Values of Young's modulus, volume per atom and elastic constant C33 for 11 crystals that contain aluminium. They were calculated in UPET with PET-MAD-S 1.6.

```json
[
  {"crystal": "ScAl2InN4 (R3m)", "Young's modulus (GPa)": 358.35, "volume per atom (Å³)": 10.1, "C33 (GPa)": 516.8},
  {"crystal": "TiAlIrRu (P4mm)", "Young's modulus (GPa)": 285.78, "volume per atom (Å³)": 14.1, "C33 (GPa)": 394.0},
  {"crystal": "AlCuRu2 (Heusler)", "Young's modulus (GPa)": 221.89, "volume per atom (Å³)": 13.0, "C33 (GPa)": 257.9},
  {"crystal": "YAlGa2N4 (P-42m)", "Young's modulus (GPa)": 182.59, "volume per atom (Å³)": 12.7, "C33 (GPa)": 219.6},
  {"crystal": "Al3Cu3Ag (R3m)", "Young's modulus (GPa)": 120.05, "volume per atom (Å³)": 14.2, "C33 (GPa)": 173.8},
  {"crystal": "Al5In3P8 (P3m1)", "Young's modulus (GPa)": 100.92, "volume per atom (Å³)": 22.4, "C33 (GPa)": 160.2},
  {"crystal": "GaAlSb2 (R3m)", "Young's modulus (GPa)": 68.77, "volume per atom (Å³)": 29.2, "C33 (GPa)": 97.7},
  {"crystal": "Al2InSb3 (P3m1)", "Young's modulus (GPa)": 60.98, "volume per atom (Å³)": 31.2, "C33 (GPa)": 92.5},
  {"crystal": "AlIn2SbP2 (I-4m2)", "Young's modulus (GPa)": 74.49, "volume per atom (Å³)": 26.5, "C33 (GPa)": 87.9},
  {"crystal": "AlGaAg2Te4 (P3m1)", "Young's modulus (GPa)": 30.28, "volume per atom (Å³)": 31.3, "C33 (GPa)": 78.1},
  {"crystal": "AlInTeC (R3m)", "Young's modulus (GPa)": 65.55, "volume per atom (Å³)": 22.5, "C33 (GPa)": 75.9}
]
```

The volume per atom of AlGaAg2Te4 is 31.3 Å³, the largest here. The volume per atom of ScAl2InN4 is 10.1 Å³, the smallest here. Volume per atom and Young's modulus tend to move in opposite directions. Where the volume per atom is larger, the Young's modulus is mostly lower. TiAlIrRu goes against this: its volume per atom is larger than that of YAlGa2N4 (14.1 Å³ against 12.7 Å³), yet its Young's modulus is higher (285.78 GPa against 182.59 GPa). The volume per atom is almost equal for TiAlIrRu (14.1 Å³) and Al3Cu3Ag (14.2 Å³). The Young's modulus is not: 285.78 GPa against 120.05 GPa.